We used SevenNet 0.13.0 with SevenNet-l3i5+D3(BJ) to calculate the distance to the site's neighbours and change in volume per atom of 11 point defects in crystals that contain tellurium. The table shows what came out.

<table>
<tr><th>crystal</th><th>crystal structure</th><th>defect</th><th>mean distance to neighbours (Å)</th><th>change in volume (%)</th></tr>
<tr><td>ZnCdTeSe</td><td>Pmm2</td><td>25% Bi</td><td>2.7578</td><td>4.11</td></tr>
<tr><td>CrSiTe3</td><td>R-3</td><td>Bi-doped, cell of 30 atoms</td><td>2.9574</td><td>1.50</td></tr>
<tr><td>Sb2Te2S</td><td>R3m</td><td>Se-doped, cell of 35 atoms</td><td>2.8513</td><td>0.69</td></tr>
<tr><td>Mo2TeSe3</td><td>Pmn2_1</td><td>Nb-doped, cell of 24 atoms</td><td>2.6467</td><td>0.49</td></tr>
<tr><td>Sb2TeSe2</td><td>R3m</td><td>Cl-doped, +3% biaxial strain in the (0001) plane, cell of 35 atoms</td><td>2.8806</td><td>0.42</td></tr>
<tr><td>Mo4TeS7</td><td>Pm</td><td>12.5% Re</td><td>2.4846</td><td>0.04</td></tr>
<tr><td>Mo4Te4Se3S</td><td>P3m1</td><td>Sb-doped, cell of 36 atoms</td><td>2.7378</td><td>-0.07</td></tr>
<tr><td>Ga2In2TeSe3</td><td>P3m1</td><td>8.33% P</td><td>2.4832</td><td>-0.58</td></tr>
<tr><td>Ga3InTe2Se2</td><td>P3m1</td><td>12.5% As</td><td>2.4533</td><td>-0.63</td></tr>
<tr><td>GaTe</td><td>P-6m2</td><td>P-doped, cell of 32 atoms</td><td>2.3442</td><td>-2.15</td></tr>
<tr><td>Ga2In2Te3S</td><td>P3m1</td><td>25% Mg</td><td>2.5757</td><td>-2.63</td></tr>
</table>

- Of all the crystals in the table, ZnCdTeSe with 25% Bi has the largest change in volume per atom (4.11 %) and Ga2In2Te3S with 25% Mg the smallest (-2.63 %).
- In general, the change in volume per atom and the distance to the site's neighbours go up together, although not in every case.
- One case that goes against this is ZnCdTeSe with 25% Bi compared with Cl-doped Sb2TeSe2. With a change in volume per atom of 4.11 % against 0.42 %, ZnCdTeSe with 25% Bi has the larger change in volume per atom, but its distance to the site's neighbours of 2.7578 Å is smaller than the 2.8806 Å of Cl-doped Sb2TeSe2.
- On average, the change in volume per atom is -1.50 % for the 4 crystals that contain gallium and 1.03 % for the rest.